The numbers in this table are calculated, not measured: mean nearest-neighbour distance, work function, density of states near the Fermi level and surface energy for 11 films with (100) faces that contain tin, from PBE runs in VASP 6.6.1.

| crystal | crystal structure | film | mean nearest-neighbour distance (Å) | work function (eV) | DOS within 0.2 eV of the Fermi level (states/eV per atom) | surface energy (J/m²) |
|---|---|---|---|---|---|---|
| CuAgAu2Sn2(100) | Immm | 8.1 Å | 2.7249 | 4.37 | 0.3 | 0.62 |
| Ag3Sn(100) | Pmmn | 7.3 Å | 2.9794 | 4.35 | 0.3 | 0.59 |
| Cu2AuPdSn2(100) | I4mm | 4.0 Å | 2.6153 | 4.30 | 0.4 | 0.84 |
| CuAu3Sn4(100) | C2/m | 5.5 Å | 2.7030 | 4.53 | 0.5 | 0.74 |
| AuSn2(100) | Pbca | 7.1 Å | 2.7649 | 4.03 | 0.5 | 0.52 |
| AuSn2Pb2(100) | Aea2 | 10.4 Å | 2.8703 | 4.02 | 0.5 | 0.37 |
| LaPdRuSn2(100) | I-4m2 | 6.7 Å | 2.6942 | 3.53 | 0.6 | 1.03 |
| Sn(100) | I4_1/amd | 5.9 Å | 2.9655 | 3.90 | 0.6 | 0.34 |
| Ni2CuSn(100) | Ama2 | 8.6 Å | 2.5580 | 4.64 | 0.7 | 1.14 |
| CaSn(100) | Cmcm | 4.8 Å | 3.0280 | 3.17 | 1.4 | 0.82 |
| Ni3Sn(100) | Pmmn | 4.3 Å | 2.5238 | 4.63 | 1.6 | 1.32 |

Of all crystals in the table, Ni3Sn(100) has the highest surface energy (1.32 J/m²) and Sn(100) the lowest surface energy (0.34 J/m²). Surface energy and mean nearest-neighbour distance tend to move in opposite directions here: where the surface energy is higher, the mean nearest-neighbour distance is mostly smaller.

Compare CaSn(100) with AuSn2(100): surface energy is 0.82 J/m² and 0.52 J/m², mean nearest-neighbour distance is 3.0280 Å and 2.7649 Å. So CaSn(100) has the higher surface energy but the larger mean nearest-neighbour distance. Same story for Ag3Sn(100) versus AuSn2Pb2(100). The surface energy of Ag3Sn(100) is higher, 0.59 J/m² compared with 0.37 J/m², but its mean nearest-neighbour distance is larger, at 2.9794 Å against 2.8703 Å for AuSn2Pb2(100).